On the band gap and formation energy of crystals of space group Cm

For 18 crystals of space group Cm, the band gap and formation energy were calculated with PBE using VASP 6.6.1, and the results are gathered in the following table. The mean atomic mass requires no calculation, since it is fixed by the chemical formula alone.

```
crystal        band gap (eV)  formation energy (eV/atom)  mean atomic mass (u)
Ta2O5                  3.043                       -2.80                  63.1
Y2TaSbO8               3.208                       -2.76                  50.7
Zn4CdSnO6              0.266                       -1.24                  49.1
Sc2AlGaB2N6            2.121                       -0.94                  24.4
Cs3KSe6                0.687                       -0.82                  91.2
K2Na3Ag3Se4            0.947                       -0.75                  65.6
MgZnH3F                1.841                       -0.69                  18.6
Pb6TeSe3S2             0.403                       -0.48                 139.3
Nb2MoSi4Ge2            0.000                       -0.37                  59.9
Al8In2Sb4AsP5          0.552                       -0.32                  58.1
Bi4P3Cl3               0.000                       -0.23                 103.5
Ge5Te4S                0.577                       -0.10                  90.6
GaInBP3                0.309                       -0.08                  48.0
Cu2AuAsSe3S            0.000                       -0.07                  83.5
Al2In6SbN7             0.000                       -0.01                  60.2
Si3Ge8Sn3              0.000                        0.07                  73.0
Si5SnC2                0.000                        0.31                  35.4
Ge2Sn5C5               0.000                        0.82                  66.6
```

- The mean band gap is 2.172 eV among the 3 crystals that contain oxygen and 0.496 eV among those that do not.
- Looking across the table, the formation energy is mostly lower where the band gap is larger, even if this does not hold for every pair of crystals.
- The comparison between MgZnH3F and Zn4CdSnO6 does not fit this picture. The band gap of MgZnH3F is 1.841 eV, larger than the 0.266 eV of Zn4CdSnO6, but the formation energy of MgZnH3F is higher, at -0.69 eV/atom compared with -1.24 eV/atom.